# Table of minimum optical phonon frequency, effective hole mass, formation energy and bulk modulus for crystals of four elements

For 7 crystals of four elements, we report the minimum optical phonon frequency, effective hole mass, formation energy and bulk modulus as obtained from calculations with PBE, run in CP2K.

| crystal | min. optical phonon at Γ (cm⁻¹) | hole mass (mₑ) | formation energy (eV/atom) | bulk modulus (GPa) |
|---|---|---|---|---|
| TiZn2GeO6 (R3) | 99.5 | 2.8 | -1.8805 | 173.63 |
| ZnHgSiS4 (I-4) | 52.2 | 0.8 | -0.5882 | 39.26 |
| Cs2AgAsCl6 (Fm-3m) | 48.3 | 0.4 | -1.2777 | 25.21 |
| GaCd2CuS4 (I-42m) | 65.9 | 0.3 | -0.6223 | 60.57 |
| KScTeS (R3m) | 94.4 | 0.3 | -1.5283 | 38.64 |
| ScGaAsN (P3m1) | 135.0 | 0.2 | -0.8855 | 87.03 |
| Cs2Pb2I3Br3 (Pmmm) | -39.3 | 0.1 | -1.2896 | 16.27 |

Among the crystals listed, the highest minimum optical phonon frequency belongs to ScGaAsN (135.0 cm⁻¹) and the lowest minimum optical phonon frequency to Cs2Pb2I3Br3 (-39.3 cm⁻¹). A higher minimum optical phonon frequency mostly goes together with a higher bulk modulus in this set, with some exceptions. Set against ZnHgSiS4, KScTeS breaks the pattern: with 94.4 cm⁻¹ its minimum optical phonon frequency is higher than the 52.2 cm⁻¹ of ZnHgSiS4, but with 38.64 GPa its bulk modulus is lower than the 39.26 GPa of ZnHgSiS4.

By convention, imaginary phonon frequencies appear in the tables as negative values, so a negative entry signals that the structure is unstable in this form.